## Computed electron affinity, ionisation energy and band gap across films that contain phosphorus

This table gives the electron affinity, ionisation energy and band gap of 16 films that contain phosphorus as calculated with PBE0@PBE in GPAW. Lattice and atomic positions were taken from an earlier relaxation carried out with PBE.

| crystal | crystal structure | film | electron affinity (eV) | ionisation energy (eV) | band gap (eV) |
|---|---|---|---|---|---|
| K3P(0001) | P6_3/mmc | 15.2 Å | 1.530 | 2.922 | 1.39 |
| BaMg2P2(11-20) | P-3m1 | 6.6 Å | 2.444 | 4.611 | 2.17 |
| AlB2P3(110) | Cmc2_1 | 10.3 Å | 3.511 | 5.904 | 2.39 |
| Al2AsP(010) | Cm | 11.9 Å | 3.849 | 6.305 | 2.46 |
| Si2P2O(010) | Cmc2_1 | 12.7 Å | 3.529 | 5.994 | 2.47 |
| Ga3As2P(100) | Imm2 | 8.0 Å | 3.340 | 5.847 | 2.51 |
| Al3As2P(11-20) | P3m1 | 8.0 Å | 3.712 | 6.269 | 2.56 |
| AlGa3InP5(100) | – | 9 Å, In at the surface | 2.646 | 5.224 | 2.58 |
| Ga5AsP4(010) | Cm | 7.9 Å | 3.445 | 6.032 | 2.59 |
| Mg2PBr(11-20) | R3m | 8.5 Å | 3.484 | 6.109 | 2.63 |
| Al3Ga2As2P3(100) | Imm2 | 7.9 Å | 3.596 | 6.228 | 2.63 |
| AlP(110) | zinc blende | 7.8 Å | 3.801 | 6.603 | 2.80 |
| Al3BP4(010) | Cm | 7.4 Å | 3.331 | 6.363 | 3.03 |
| AlGa2P2N(010) | Cm | 7.3 Å | 3.167 | 6.413 | 3.25 |
| Al3PN2(110) | Cmc2_1 | 15.1 Å | 2.652 | 6.635 | 3.98 |
| AlPO4(100) | I-4 | 5.1 Å | 1.920 | 10.175 | 8.26 |

The electron affinity spans from 1.530 eV for K3P(0001) to 3.849 eV for Al2AsP(010). In these data the ionisation energy does not follow the electron affinity in any evident way. If only the 5 crystals that contain arsenic are taken, the mean electron affinity is 3.588 eV. For the crystals that remain it is 2.910 eV.